The following table contains calculated values of the mean nearest-neighbour distance and electron affinity for 12 films with (10-10) faces. The calculations were carried out in GPAW with PBEsol.

| crystal | crystal structure | film | mean nearest-neighbour distance (Å) | electron affinity (eV) |
|---|---|---|---|---|
| CsRbCl2(10-10) | P-3m1 | 16.0 Å | 3.25 | 1.764 |
| Zn3SeS2(10-10) | – | 10 Å, Se at the surface | 2.31 | 3.679 |
| ZnHgSe2(10-10) | P6_3mc | 10.8 Å | 2.47 | 4.783 |
| Sn3Te2Se(10-10) | P-3m1 | 7.6 Å | 2.87 | 4.455 |
| CuI(10-10) | wurtzite | 7.3 Å | 2.51 | 3.059 |
| GeTe(10-10) | – | 7 Å, Te at the surface | 2.78 | 4.197 |
| LiBr(10-10) | wurtzite | 10.7 Å | 2.47 | 2.218 |
| ZnS(10-10) | wurtzite | 13.1 Å | 2.28 | 3.749 |
| NaS(10-10) | P-62m | 4.4 Å | 2.42 | 2.409 |
| AlF3(10-10) | R-3c | 5.7 Å | 1.71 | 3.875 |
| InB3N4(10-10) | – | 9 Å, In at the surface | 1.61 | 4.396 |
| ZnTe(10-10) | P6_3mc | 7.4 Å | 2.54 | 3.730 |

Within this table, the electron affinity gives no clear indication of the mean nearest-neighbour distance. A similar electron affinity does not imply a similar mean nearest-neighbour distance: Sn3Te2Se(10-10) and InB3N4(10-10), at 4.455 eV and 4.396 eV, have a mean nearest-neighbour distance of 2.87 Å and 1.61 Å respectively.